The table lists the bulk moduli of 8 crystals of two elements, calculated with PBEsol in the unnamed code. Unlike the other columns, the mean atomic mass was not calculated but taken from the formula.

| crystal | structure | bulk modulus (GPa) | mean atomic mass (u) |
|---|---|---|---|
| SnCl | P6_3mc | 37 | 77 |
| NiTe2 | P-3m1 | 63 | 105 |
| YAl3 | Pm-3m | 82 | 42 |
| HoRh | CsCl type | 114 | 134 |
| ZrH2 | I4/mmm | 138 | 31 |
| Ni3Al | P6_3/mmc | 203 | 51 |
| ZrIr | P4/mmm | 208 | 142 |
| BeRh | Pm-3m | 229 | 56 |

The bulk modulus is highest for BeRh and lowest for SnCl. We find no clear link between the mean atomic mass and the bulk modulus in this set.